Here are the defect formation energy, outward shift of the neighbours and maximum shift of a host atom I calculated for 10 sulfur vacancies in crystals that contain sulfur, using PBE+D3(BJ) as implemented in VASP 6.6.1.

```
crystal     crystal structure                                                                 defect  defect formation energy (eV)  mean outward shift of neighbours (Å)  max. shift of a host atom (Å)
TiSnTe2S2                P3m1                             S vacancy (next to 3 Ti), cell of 23 atoms                          3.59                                 0.329                            0.3
W2Mo2Se5S3                 Pm                              S vacancy (site 1 of 3), cell of 23 atoms                          3.60                                -0.048                            0.1
W3MoSe5S3                P3m1                              S vacancy (site 2 of 3), cell of 35 atoms                          3.67                                -0.040                            0.0
PtSnSe2S2               P-3m1                                            S vacancy, cell of 23 atoms                          1.78                                -0.087                            1.1
Al4Se3S                  P3m1                                            S vacancy, cell of 31 atoms                          4.02                                -0.170                            0.2
MoS2                 P6_3/mmc  S vacancy, +1.5% biaxial strain in the (0001) plane, cell of 23 atoms                          3.47                                -0.022                            0.0
ZrMoS4                  P-6m2                             S vacancy (next to 3 Mo), cell of 23 atoms                          3.69                                 0.011                            0.2
Hf2SeS3                  P3m1                              S vacancy (site 2 of 3), cell of 23 atoms                          4.30                                 0.055                            0.1
WMo3S8                   Pmm2                              S vacancy (site 2 of 4), cell of 23 atoms                          3.36                                -0.031                            0.0
Nb3WSeS7                 P3m1                              S vacancy (site 6 of 7), cell of 35 atoms                          3.87                                 0.015                            0.1
```

In this set of crystals, knowing the defect formation energy tells you little about the outward shift of the neighbours. Of all the crystals in the table, the S vacancy in Hf2SeS3 has the highest defect formation energy, at 4.30 eV, while the S vacancy in PtSnSe2S2 has the lowest, at 1.78 eV.

The defects are all neutral, and their energies refer to atoms exchanged with the pure elements.